Results for crystals of space group P4/mmm: densities of states near the Fermi level

Calculated densities of states near the Fermi level are given for 9 crystals of space group P4/mmm. The calculations used r2SCAN and were run in VASP. Geometry relaxation had been carried out with PBE and was not repeated here. Mean atomic masses follow from the formula of each crystal and are not results of the calculations.

| crystal | mean atomic mass (u) | DOS within 0.2 eV of the Fermi level (states/eV per atom) |
|---|---|---|
| K2HgSnCl6 | 61.0 | 0.1 |
| Zn4Bi2S | 101.6 | 0.3 |
| Na3SeS2 | 35.3 | 0.3 |
| Ag3SeS2 | 77.8 | 0.6 |
| HfNbN2 | 74.9 | 0.4 |
| MgAlNi6C2 | 42.7 | 0.5 |
| CoWSi2 | 74.7 | 0.7 |
| CdSnSeS | 85.5 | 0.1 |
| PtIrSi4 | 83.3 | 0.2 |

Within this set, the mean atomic mass does not follow the density of states near the Fermi level in any evident way.